Listed below are 7 crystals that contain sulfur together with their minimum direct gap, Poisson's ratio and shear modulus, as calculated in CP2K at the rev-vdW-DF2 level.

```
crystal,minimum direct gap (eV),Poisson's ratio,shear modulus (GPa)
RuS2 (Pa-3),0.7,0.2150,126.83
MoS2 (P6_3/mmc),1.7,0.2217,39.46
WSeS (R3m),1.7,0.2266,38.01
HfSnS4 (P-3m1),1.6,0.2373,25.56
Bi2TeS2 (R-3m),0.9,0.2558,22.38
InS (P6_3/mmc),0.5,0.2775,15.93
ZnSnS2 (R3m),1.0,0.2774,14.73
```

For the shear modulus, the extremes are RuS2 (126.83 GPa) and ZnSnS2 (14.73 GPa), the former being the highest and the latter the lowest. As a general trend, a crystal with a higher shear modulus tends to have a lower Poisson's ratio. One case running against this is InS, whose shear modulus (15.93 GPa) exceeds that of ZnSnS2 (14.73 GPa) while its Poisson's ratio (0.2775) is higher than that of ZnSnS2 (0.2774).